Maximum zone-centre phonon frequency without LO shift, elastic constant C44 and elastic constant C11 of crystals of space group P4/mmm

The table lists maximum zone-centre phonon frequency without LO shift, elastic constant C44 and elastic constant C11 for 12 crystals of space group P4/mmm. All values were calculated with PET-OMat-S in UPET 0.3.1.

| crystal | max. phonon at Γ, no LO shift (cm⁻¹) | C44 (GPa) | C11 (GPa) |
|---|---|---|---|
| GeSnTeSe | 97.57 | 13 | 75 |
| CaHfAg2Sn4 | 193.32 | 18 | 80 |
| In4CoPd | 178.10 | 20 | 108 |
| Al3Cu2Pt | 341.25 | 76 | 134 |
| Al4CuRh | 377.55 | 43 | 183 |
| InAuPd2 | 170.21 | 64 | 184 |
| MnAl2Ag | 304.90 | 51 | 238 |
| Cu2PtW | 190.21 | 58 | 269 |
| NiRuSi2 | 433.88 | 72 | 299 |
| ZrMoN2 | 474.28 | 46 | 410 |
| AlFe5Si4 | 478.50 | 116 | 414 |
| NiRu7 | 235.54 | 134 | 448 |

Sorted by elastic constant C44, the crystals show a mostly rising elastic constant C11. A crystal with a higher elastic constant C44 usually has a higher elastic constant C11. Al3Cu2Pt and ZrMoN2 break the trend. The elastic constant C44 is higher for Al3Cu2Pt (76 GPa) than for ZrMoN2 (46 GPa). The elastic constant C11 is lower for Al3Cu2Pt (134 GPa) than for ZrMoN2 (410 GPa). The elastic constant C11 is highest for NiRu7 (448 GPa) and lowest for GeSnTeSe (75 GPa).